### Summary: elastic constant C13 and formation energy of crystals of four elements

For 14 crystals of four elements I computed the elastic constant C13 and formation energy with MACE-MPA-0 in MACE 0.3.16. The table gives the results.

| crystal | structure | C13 (GPa) | formation energy (eV/atom) |
|---|---|---|---|
| TaCo3CuW | R3m | 164 | 0.0134 |
| LaGdGe2Sn2 | I-4m2 | 46 | -0.5059 |
| Cd6TeSe3S2 | P3m1 | 28 | -0.5948 |
| Pd3Pt3Si2Ge | P-6 | 156 | -0.6444 |
| MgZn2Cd3O6 | P3m1 | 79 | -1.5134 |
| Mg3ZnGe2O8 | R-3m | 92 | -2.2761 |
| ScAlCu2O4 | P-3m1 | 88 | -2.2870 |
| ZrHgB2O6 | R-3 | 75 | -2.4170 |
| LaAlGa2O6 | R3 | 93 | -2.5953 |
| NaLiNb2O6 | R3 | 20 | -2.6001 |
| Ba2HfRuO6 | P4/mmm | 109 | -2.6958 |
| LaAl2BiO6 | P4/mmm | 138 | -2.8068 |
| KLaNb2O6 | P4/mmm | 107 | -2.8193 |
| YbLaAl2O6 | P-3m1 | 103 | -3.0060 |

At the top of the range in elastic constant C13 is TaCo3CuW with 164 GPa, at the bottom NaLiNb2O6 with 20 GPa. The formation energy and the elastic constant C13 do not appear to be related in any clear way here.